**Calculated formation energy, net spin moment per atom and volume per atom, crystals of three elements**

Below: formation energy, net spin moment per atom and volume per atom for 9 crystals of three elements, as calculated with PBE+U in VASP 6.6.1. Unlike the other columns, the mean atomic mass followed directly from the formula.

\begin{tabular}{lrrrrr}
\hline
crystal & structure & formation energy (eV/atom) & net moment per atom (μB) & volume per atom (Å³) & mean atomic mass (u) \\
\hline
Li4VO4 & Cmcm & -2.367 & 0.11 & 10.1 & 15.86 \\
LiFeF3 & Cmc2\_1 & -2.829 & 0.00 & 11.6 & 23.96 \\
Ca4Mn2O7 & Cmce & -2.823 & 0.00 & 12.9 & 29.40 \\
Cr4CdO7 & C2/c & -1.866 & 1.00 & 14.3 & 36.03 \\
Sr4V2O9 & P6\_3/m & -2.960 & 0.00 & 15.0 & 39.76 \\
NiAg3O3 & P4\_2/mnm & -0.413 & 0.00 & 12.9 & 61.47 \\
Eu3AlP3 & Cmce & -1.075 & 3.00 & 26.1 & 82.25 \\
GdMn4In8 & I4/mmm & 0.030 & 0.39 & 20.9 & 99.66 \\
Eu12Rh6Pb & Im-3 & -0.278 & 4.54 & 30.6 & 139.38 \\
\hline
\end{tabular}

The table showed a tendency for the volume per atom to be larger in crystals whose net spin moment per atom was larger. Against this tendency, the volume per atom of Li4VO4 (10.1 Å³) was smaller than that of Ca4Mn2O7 (12.9 Å³), even though Li4VO4 had the larger net spin moment per atom (0.11 μB against 0.00 μB). The mean net spin moment per atom was 0.22 μB among the 5 crystals that contain oxygen and 1.98 μB among the rest.